Below are 8 crystals that contain fluorine with their band gap and formation energy. The values come from PBEsol calculations run in VASP. No calculation lies behind the mean atomic mass. It follows directly from the formula.

```json
[
  {"crystal": "SbSe2F (Amm2)", "band gap (eV)": 0.00, "mean atomic mass (u)": 74.7, "formation energy (eV/atom)": -0.47},
  {"crystal": "In2PF (P4/nmm)", "band gap (eV)": 0.00, "mean atomic mass (u)": 69.9, "formation energy (eV/atom)": -0.77},
  {"crystal": "SbO2F (P4_2/mmc)", "band gap (eV)": 0.00, "mean atomic mass (u)": 43.2, "formation energy (eV/atom)": -1.44},
  {"crystal": "K2CuWF6 (Fm-3m)", "band gap (eV)": 0.30, "mean atomic mass (u)": 44.0, "formation energy (eV/atom)": -2.04},
  {"crystal": "In2Pb3O5F2 (I4/mmm)", "band gap (eV)": 1.87, "mean atomic mass (u)": 80.8, "formation energy (eV/atom)": -1.55},
  {"crystal": "LiVF3 (R-3)", "band gap (eV)": 1.98, "mean atomic mass (u)": 23.0, "formation energy (eV/atom)": -2.64},
  {"crystal": "ZnSnF6 (R-3)", "band gap (eV)": 3.68, "mean atomic mass (u)": 37.3, "formation energy (eV/atom)": -2.43},
  {"crystal": "CsKGeF6 (P3m1)", "band gap (eV)": 6.01, "mean atomic mass (u)": 39.8, "formation energy (eV/atom)": -2.78}
]
```

As a rule here, the band gap is smaller in crystals whose formation energy is higher. In2Pb3O5F2 and K2CuWF6 go against this. Although In2Pb3O5F2 has the higher formation energy of the two (-1.55 eV/atom and -2.04 eV/atom), its band gap of 1.87 eV is larger than the 0.30 eV of K2CuWF6.